The table gives density and volume per atom for 13 crystals of two elements, calculated with r2SCAN in VASP.

```
crystal    structure  density (g/cm³)  volume per atom (Å³)
KI       zinc blende              2.2                 62.38
InSe2    cubic Laves              6.0                 25.18
Y2Ge3          P-6m2              5.6                 23.56
AuSn       NiAs type             11.4                 23.05
RhBi       NiAs type             12.3                 21.08
Zr3Si       P6_3/mmc              6.3                 19.92
Ta2Se         P4/nmm             12.4                 19.63
InAg3     Cu3Au type              9.9                 18.37
TiO2            R-3m              2.5                 17.71
SiO2          I4/mmm              1.9                 17.42
AuPd2          P-3m1             14.4                 15.73
NiP      zinc blende              4.8                 15.58
TiO2            Pbcn              4.3                 10.26
```

The volume per atom ranges from 10.26 Å³ for TiO2 (Pbcn) to 62.38 Å³ for KI. The density and the volume per atom appear unrelated across this table. Density equals the mean atomic mass divided by the volume per atom. With mass in u and volume in Å³, multiplying by 1.6605 gives g/cm³.